Crystals that contain arsenic, elastic constant C12, elastic constant C13, elastic constant C33 and mean nearest-neighbour distance from calculation

We report calculated elastic constant C12, elastic constant C13, elastic constant C33 and mean nearest-neighbour distance for 13 crystals that contain arsenic. Calculations used MACE-MPA-0+D3(BJ) in MACE 0.3.16. Whether each of these crystals can be made is not addressed by calculations of this kind, and some exist only in computation.

| crystal | C12 (GPa) | C13 (GPa) | C33 (GPa) | mean nearest-neighbour distance (Å) |
|---|---|---|---|---|
| Be2SiGeAs4 (I-4) | 69 | 69.03 | 121 | 2.2751 |
| Al4AsP3O16 (I-4) | −1 | 13.69 | 57 | 1.6076 |
| In6SbAs2P3 (P3m1) | 46 | 39.86 | 100 | 2.5921 |
| Ga2In2Sb3As (R3m) | 36 | 30.55 | 94 | 2.6588 |
| Y4As2S3 (P-6m2) | 65 | 41.86 | 115 | 2.7329 |
| In6SbAs5 (P3m1) | 41 | 35.31 | 92 | 2.6634 |
| GaIn3As2P2 (P-4m2) | 32 | 56.26 | 96 | 2.5345 |
| BaHfAs2O8 (P-3m1) | 71 | 29.50 | 80 | 1.8310 |
| Y4As2Se3 (P-6m2) | 53 | 26.30 | 92 | 2.8161 |
| Ga2In3As3P2 (R3m) | 47 | 38.09 | 120 | 2.4931 |
| As4Te3S3 (R3m) | 64 | 22.80 | 46 | 2.7029 |
| Ca3Ag3As2P (P-62m) | 45 | 50.43 | 129 | 2.7885 |
| AlGa2As3 (P3m1) | 56 | 45.24 | 143 | 2.4532 |

The data give no consistent trend linking mean nearest-neighbour distance to elastic constant C33. Among the listed crystals, mean nearest-neighbour distance is largest for Y4As2Se3 (2.8161 Å) and smallest for Al4AsP3O16 (1.6076 Å).